# Table of ionisation energy, band gap and electron affinity for films with (11-20) faces

The table lists the ionisation energy, band gap and electron affinity of 8 films with (11-20) faces, as calculated with HSE06@PBE in GPAW 26.7.0. All structures had been relaxed with PBEsol before the values were calculated.

| crystal | crystal structure | film | ionisation energy (eV) | band gap (eV) | electron affinity (eV) |
|---|---|---|---|---|---|
| NaNbO3(11-20) | R3c | 11.0 Å | 7.7 | 4.4 | 3.251 |
| AlGa2N3(11-20) | P3m1 | 6.3 Å | 6.7 | 3.2 | 3.530 |
| ZnSe(11-20) | wurtzite | 7.9 Å | 6.5 | 3.2 | 3.340 |
| Al2GaAs2P(11-20) | P3m1 | 4.0 Å | 6.0 | 2.6 | 3.415 |
| Ga2InP3(11-20) | P3m1 | 3.9 Å | 6.0 | 2.5 | 3.419 |
| GeSe(11-20) | R3m | 7.8 Å | 5.1 | 1.1 | 3.946 |
| Pb2SeS(11-20) | P3m1 | 5.0 Å | 4.9 | 2.3 | 2.550 |
| Pb2TeS(11-20) | P3m1 | 8.6 Å | 4.7 | 1.0 | 3.713 |

A tendency is seen for the ionisation energy to be higher in crystals whose band gap is larger. This does not hold for Pb2SeS(11-20) and GeSe(11-20). The band gap of Pb2SeS(11-20) is larger, 2.3 eV against 1.1 eV, while its ionisation energy is lower, 4.9 eV against 5.1 eV. The band gap ranges from 1.0 eV for Pb2TeS(11-20) to 4.4 eV for NaNbO3(11-20).